What follows is a table of densities of states near the Fermi level for 10 crystals of three elements, computed with PBE+D2 in Quantum ESPRESSO. The crystal structures themselves had been relaxed beforehand with a different method, rev-vdW-DF2. The mean atomic mass is fixed by the formula, so it is not something the calculations produced.

```
crystal         DOS within 0.2 eV of the Fermi level (states/eV per atom)  mean atomic mass (u)
CoH2O2 (P-3m1)                                                       0.89                    19
ScBN2 (P-6m2)                                                        0.40                    21
LiSn2C4 (Amm2)                                                       0.25                    42
BSbP2 (P-3m1)                                                        0.28                    49
NiSBr (Pmmn)                                                         0.55                    57
CdSn3O4 (P4mm)                                                       0.07                    67
BSbAs2 (P-3m1)                                                       0.36                    71
NiAsSe3 (C2/m)                                                       0.60                    74
MnPTe3 (C2/m)                                                        0.41                    94
NiPTe3 (C2/m)                                                        0.64                    94
```

CoH2O2 has the highest density of states near the Fermi level in the table, at 0.89 states/eV per atom. The lowest density of states near the Fermi level belongs to CdSn3O4, at 0.07 states/eV per atom. The mean atomic mass does not follow the density of states near the Fermi level in any obvious way in this set. If you separate out the 3 crystals that contain nickel, their mean density of states near the Fermi level is 0.60 states/eV per atom, compared with 0.38 states/eV per atom for the rest.